Computed maximum shift of a host atom and outward shift of the neighbours for a set of molybdenum vacancies

The table below lists the maximum shift of a host atom and outward shift of the neighbours of 10 molybdenum vacancies. All values were calculated with PET-MAD-S 1.6 in UPET.

\begin{tabular}{lrrrr}
\hline
crystal & crystal structure & defect & max. shift of a host atom (Å) & mean outward shift of neighbours (Å) \\
\hline
HfMoN2 & P-6m2 & Mo vacancy, cell of 31 atoms & 0.250 & 0.123 \\
WMo7N8 & Pmm2 & Mo vacancy (site 1 of 5), cell of 31 atoms & 0.166 & 0.033 \\
MoN & P6\_3/mmc & Mo vacancy (site 1 of 2), cell of 31 atoms & 0.150 & 0.078 \\
Ti2MoSi6 & C222 & Mo vacancy, cell of 35 atoms & 0.136 & -0.041 \\
TaMoSe4 & – & Mo vacancy, sheet, cell of 35 atoms & 0.121 & 0.074 \\
WMoN2 & Cmce & Mo vacancy, cell of 31 atoms & 0.099 & 0.009 \\
GaMo2C & P6\_3/mmc & Mo vacancy, cell of 31 atoms & 0.095 & -0.084 \\
WMoSi4 & P2 & Mo vacancy (site 2 of 2), cell of 35 atoms & 0.084 & -0.049 \\
W3Mo2Si10 & C2/m & Mo vacancy, cell of 29 atoms & 0.066 & -0.035 \\
ZrMo2 & cubic Laves & Mo vacancy, cell of 23 atoms & 0.056 & -0.029 \\
\hline
\end{tabular}

Of the crystals in the table, the Mo vacancy in HfMoN2 has the largest outward shift of the neighbours, 0.123 Å, and the Mo vacancy in GaMo2C has the smallest, −0.084 Å. The table suggests a connection between maximum shift of a host atom and outward shift of the neighbours. Crystals with a larger maximum shift of a host atom usually show a larger outward shift of the neighbours as well. Not every crystal fits this picture. For the Mo vacancy in GaMo2C the maximum shift of a host atom is 0.095 Å, which is larger than the 0.056 Å of the Mo vacancy in ZrMo2, but for the Mo vacancy in ZrMo2 the outward shift of the neighbours is −0.029 Å, and that of the Mo vacancy in GaMo2C, −0.084 Å, is smaller.